Crystals of space group P31m: mean nearest-neighbour distance, density and band gap

This exercise uses 9 crystals of space group P31m. Their mean nearest-neighbour distance, density and band gap come from calculations with PBEsol in GPAW 26.7.0.

```
crystal    mean nearest-neighbour distance (Å)  density (g/cm³)  band gap (eV)
Al5GaN6                                   1.90              3.7          3.620
Al5GaP6                                   2.37              2.6          1.607
Si6GeC5                                   1.94              3.5          1.389
Al5GaAs6                                  2.46              3.9          1.274
SiGe5C6                                   1.78              5.3          0.538
Nb5SiC6                                   2.03              6.3          0.000
WMoSiC                                    2.28             10.7          0.000
W5MoSi3C3                                 2.28             12.7          0.000
ZrMoC                                     2.16              7.9          0.000
```

Going down the group in Al5GaN6 3.620 eV, Al5GaP6 1.607 eV, Al5GaAs6 1.274 eV, the band gap falls step by step. As a rule, the density is lower in the crystals whose band gap is larger. The rule is not strict. The trend has exceptions. One is Al5GaN6. Its band gap is 3.620 eV, above the 1.607 eV of Al5GaP6. But its density, 3.7 g/cm³, is higher than the 2.6 g/cm³ of Al5GaP6.